**Band gap, formation energy and mean nearest-neighbour distance calculated for crystals of space group R-3**

The following table gathers 9 crystals of space group R-3. For each of them, the band gap, formation energy and mean nearest-neighbour distance were obtained by calculation with PBEsol in VASP.

```
crystal     band gap (eV)  formation energy (eV/atom)  mean nearest-neighbour distance (Å)
WMo6                 0.00                        0.00                                 2.71
ZnCd3Se8             0.51                       −0.32                                 2.50
AgSbS2               0.33                       −0.18                                 2.49
Cr3FeS8              0.00                       −0.58                                 2.27
La2TiSnO6            1.14                       −2.90                                 2.09
ScSbO3               2.42                       −2.41                                 2.08
BaNi2As2O8           1.51                       −1.50                                 1.86
HfCdB2O6             3.87                       −2.60                                 1.55
MgSnB2O6             3.84                       −2.40                                 1.52
```

As a broad tendency, the crystals with the higher formation energy are those with the smaller band gap, but the tendency admits exceptions. The tendency does not hold for MgSnB2O6 and La2TiSnO6. Here the crystal with the higher formation energy, MgSnB2O6 (−2.40 eV/atom against −2.90 eV/atom), has the larger band gap: 3.84 eV against 1.14 eV. The formation energy spans a range from −2.90 eV/atom for La2TiSnO6 up to 0.00 eV/atom for WMo6.